We calculated the defect formation energy, outward shift of the neighbours and maximum shift of a host atom of 14 point defects in crystals that contain selenium with MACE-MPA-0+D3(BJ) in MACE. The table collects the results.

| crystal | crystal structure | defect | defect formation energy (eV) | mean outward shift of neighbours (Å) | max. shift of a host atom (Å) |
|---|---|---|---|---|---|
| HfPtSnSe6 | P3m1 | Hf vacancy, cell of 35 atoms | 6.3 | −0.057 | 0.333 |
| Mo2TeSe3 | P3m1 | Se-on-Mo antisite (next to 6 Se), cell of 24 atoms | 3.7 | 0.121 | 0.234 |
| Al2Se2BrCl | Pmm2 | Al vacancy (next to 2 Cl and 4 Se), −1.2% biaxial strain in the (001) plane, cell of 23 atoms | 3.0 | 0.018 | 0.791 |
| Ga3InTeSe3 | P3m1 | Se vacancy (site 1 of 3), −2.4% biaxial strain in the (0001) plane, cell of 31 atoms | 3.0 | −0.161 | 0.162 |
| GaSe | P-6m2 | Se vacancy (site 2 of 2), cell of 31 atoms | 2.9 | −0.214 | 0.219 |
| Ga4Se3S | P3m1 | Ga-on-Se antisite (site 1 of 3), cell of 32 atoms | 2.7 | 0.051 | 0.077 |
| ZnH4SeN2 | P2_1 | N-on-Se antisite, cell of 32 atoms | 2.5 | −0.228 | 0.494 |
| Cd2TeSe | R3m | Cd-on-Te antisite (site 2 of 2), cell of 32 atoms | 2.4 | −0.057 | 0.346 |
| Hf3TiSe4S4 | P3m1 | Se vacancy (site 3 of 4), cell of 47 atoms | 2.1 | 0.211 | 0.246 |
| MgZnSe2 | R-3m | Zn vacancy, cell of 27 atoms | 2.0 | 0.087 | 0.091 |
| Bi2Sb2Te3Se3 | – | Te vacancy (next to 3 Sb), sheet, cell of 19 atoms | 1.0 | −0.084 | 0.226 |
| Ga3InTe2Se2 | P3m1 | In-on-Ga antisite (next to 1 Ga and 3 Te), cell of 32 atoms | 0.3 | 0.129 | 0.142 |
| Zr3HfSe7S | P3m1 | Hf-on-Zr antisite (site 1 of 3), cell of 36 atoms | −0.1 | −0.026 | 0.033 |
| Sb4Te5Se | C2/m | Se-on-Te antisite (site 1 of 3), cell of 30 atoms | −0.1 | −0.035 | 0.064 |

Among these crystals, the Se vacancy in Hf3TiSe4S4 has the largest outward shift of the neighbours, at 0.211 Å, and the N-on-Se antisite in ZnH4SeN2 the smallest outward shift of the neighbours, at −0.228 Å. For these crystals, outward shift of the neighbours and maximum shift of a host atom are not clearly related. Averaged over the 3 crystals that contain sulfur, the outward shift of the neighbours is 0.079 Å. The remaining crystals average −0.044 Å.

Only neutral defects are treated, and atoms are exchanged with the pure elements.